With UPET, the distance to the site's neighbours and change in volume per atom were computed at the PET-OMat-S+D3(BJ) level for 13 point defects in crystals that contain selenium, which are collected in the following table.

| crystal | crystal structure | defect | mean distance to neighbours (Å) | change in volume (%) |
|---|---|---|---|---|
| TiSn3Se5S3 | P3m1 | Ga-doped, cell of 36 atoms | 2.561 | -1.49 |
| W3MoSe5S3 | P3m1 | P-doped, cell of 36 atoms | 2.434 | -0.53 |
| W2TeSe3 | P3m1 | 8.33% As | 2.566 | -0.30 |
| Sn4Se7S | P3m1 | Cl-doped, cell of 36 atoms | 2.807 | -0.24 |
| W2SeS3 | P3m1 | 5.56% Cl | 2.493 | 0.18 |
| WMoSe2S2 | P3m1 | Cl-doped, +1.5% biaxial strain in the (0001) plane, cell of 24 atoms | 2.494 | 0.22 |
| Ga2TeSe | P-6m2 | 12.5% I | 2.801 | 0.38 |
| Bi2Se3 | R-3m | Te-doped, cell of 35 atoms | 3.160 | 0.90 |
| Al2Se3 | Cc | I-doped, cell of 30 atoms | 2.627 | 1.04 |
| W3MoSe6S2 | P3m1 | I-doped, cell of 36 atoms | 2.755 | 2.05 |
| TiSnSeS3 | P3m1 | Bi-doped, cell of 24 atoms | 2.969 | 2.13 |
| GaInSe2 | R3m | 25% Pb, +2% biaxial strain in the (0001) plane | 2.828 | 2.18 |
| Mo2TeSe2S | P3m1 | 25% Sb | 2.952 | 5.52 |

The change in volume per atom ranges from -1.49 % for Ga-doped TiSn3Se5S3 to 5.52 % for Mo2TeSe2S with 25% Sb. A tendency is seen for the distance to the site's neighbours to be larger where the change in volume per atom is larger. Against this tendency, the distance to the site's neighbours of I-doped Al2Se3 (2.627 Å) is smaller than that of Cl-doped Sn4Se7S (2.807 Å), even though the change in volume per atom of I-doped Al2Se3 (1.04 %) is larger than that of Cl-doped Sn4Se7S (-0.24 %).